For 8 films with (0001) faces, the surface energy and mean nearest-neighbour distance were calculated with EAM using LAMMPS, and the values are given below.

| crystal | crystal structure | film | surface energy (J/m²) | mean nearest-neighbour distance (Å) |
|---|---|---|---|---|
| Mg(0001) | R-3m | 20.8 Å | 0.35 | 3.16 |
| Ag(0001) | P6_3/mmc | 11.8 Å | 0.62 | 2.87 |
| Ti(0001) | hcp | 4.6 Å | 1.29 | 2.90 |
| Ag3Au(0001) | P6_3/mmc | 4.7 Å | 0.93 | 2.76 |
| Cu(0001) | P6_3/mmc | 10.3 Å | 1.17 | 2.54 |
| Au(0001) | P6_3/mmc | 11.9 Å | 0.78 | 2.82 |
| Ni(0001) | hcp | 22.1 Å | 1.75 | 2.48 |
| Co(0001) | P6_3/mmc | 6.1 Å | 2.40 | 2.46 |

The mean nearest-neighbour distance ranges from 2.46 Å for Co(0001) to 3.16 Å for Mg(0001). Crystals with a larger mean nearest-neighbour distance tend to have a lower surface energy. This tendency is not followed by Ti(0001) and Ag3Au(0001). Although Ti(0001) has the larger mean nearest-neighbour distance (2.90 Å, compared with 2.76 Å for Ag3Au(0001)), its surface energy of 1.29 J/m² is higher than the 0.93 J/m² of Ag3Au(0001).